## Calculated shear modulus and volume per atom for crystals that contain aluminium

We calculated shear modulus and volume per atom for 12 crystals that contain aluminium with PET-MAD-S 1.6, running UPET. The values follow.

| crystal | shear modulus (GPa) | volume per atom (Å³) |
|---|---|---|
| Al2WSnO8 (Cm) | 71.4 | 11.82 |
| Al6Cu2Ru (P-3m1) | 48.7 | 16.23 |
| YAl4Ga3N8 (Pm) | 85.5 | 11.65 |
| Al3InAs2N2 (Pm) | 48.6 | 17.29 |
| Ti3V3Al2C4 (P-3m1) | 129.9 | 11.73 |
| Nb6AlPb (Pm-3) | 61.8 | 18.44 |
| AlIn4As5 (R3m) | 26.9 | 27.26 |
| AlGaBSb3 (P3m1) | 36.4 | 25.38 |
| AlSbPN (R3m) | 23.7 | 18.71 |
| AlInBi2 (P-4m2) | 21.1 | 35.20 |
| Al2BiAs (P3m1) | 29.5 | 27.41 |
| Al2GaP2N (P3m1) | 57.5 | 16.90 |

- At the ends of the shear modulus range stand AlInBi2, with 21.1 GPa, and Ti3V3Al2C4, with 129.9 GPa.
- A higher shear modulus tends to go with a smaller volume per atom, with some exceptions.
- An exception is Nb6AlPb. Its shear modulus, 61.8 GPa, is higher than that of Al6Cu2Ru, 48.7 GPa, but its volume per atom, 18.44 Å³, is larger than the 16.23 Å³ of Al6Cu2Ru.